Calculated gap between filled and empty levels and maximum atomic spin moment of phosphorus-doped crystals that contain oxygen

Each row of the table below is one of 12 phosphorus-doped crystals that contain oxygen. The columns give the gap between filled and empty levels and maximum atomic spin moment, which we calculated with mBJ in VASP. The structures used here came from an earlier relaxation with r2SCAN.

| crystal | crystal structure | defect | gap between filled and empty levels (eV) | max. spin moment of an atom (μB) |
|---|---|---|---|---|
| NaO | P-62m | P-doped, cell of 36 atoms | 0.00 | 0.366 |
| AlInO3 | P6_3/mmc | P-doped, cell of 30 atoms | 0.00 | 0.396 |
| LiCrO2 | R-3m | P-doped, cell of 28 atoms | 0.00 | 2.728 |
| ScZnGaO4 | R3m | P-doped, cell of 28 atoms | 0.00 | 0.441 |
| Al2CO | P-6m2 | P-doped, cell of 32 atoms | 1.00 | 0.065 |
| GeSn3O8 | Pmmm | P-doped, cell of 24 atoms | 1.29 | 0.449 |
| SiGeSn2O8 | Immm | P-doped, cell of 24 atoms | 1.80 | 0.508 |
| SnO2 | I4_1/amd | P-doped, cell of 30 atoms | 2.23 | 0.476 |
| HfGeO4 | I4_1/a | P-doped, cell of 24 atoms | 2.32 | 0.363 |
| Al2O3 | R-3 | P-doped, cell of 40 atoms | 2.91 | 0.431 |
| Al2SiO5 | Pnma | P-doped, cell of 32 atoms | 3.00 | 0.452 |
| SiGeO4 | C222_1 | P-doped, cell of 24 atoms | 4.43 | 0.420 |

We looked for a trend between the maximum atomic spin moment and the gap between filled and empty levels and did not find one in this table. The maximum atomic spin moment was largest for P-doped LiCrO2 at 2.728 μB and smallest for P-doped Al2CO at 0.065 μB. With a maximum atomic spin moment of 0.366 μB, P-doped NaO was almost level with P-doped HfGeO4 at 0.363 μB. The gap between filled and empty levels, however, was 0.00 eV for P-doped NaO and 2.32 eV for P-doped HfGeO4.